For 7 crystals of space group C2/m that contain tellurium, the table gives the density, longitudinal speed of sound and transverse speed of sound as calculated with PET-MAD-S 1.6 in UPET.

```
crystal      density (g/cm³)  longitudinal speed of sound (km/s)  transverse speed of sound (km/s)
Sc4Te3Se               5.496                                 4.6                             2.488
Ge4Te3Se               6.106                                 4.1                             2.470
Cu3SbTe4               7.116                                 3.3                             1.643
Sn2Pb2Te3Se            7.111                                 3.1                             1.731
In4TeS3                5.256                                 3.1                             1.772
SnBiSbTe4              7.030                                 2.8                             1.322
Tl2BiSbTe4             7.420                                 2.5                             1.387
```

Crystals with a higher density tend to have a lower transverse speed of sound, though not without exception. The tendency does not hold for Cu3SbTe4 and SnBiSbTe4. Although Cu3SbTe4 has a higher density (7.116 g/cm³, compared with 7.030 g/cm³), its transverse speed of sound is higher: 1.643 km/s against 1.322 km/s. The density ranges from 5.256 g/cm³ for In4TeS3 to 7.420 g/cm³ for Tl2BiSbTe4. Taking the 3 crystals that contain antimony as a group, their mean density is 7.189 g/cm³, against 5.992 g/cm³ for all others.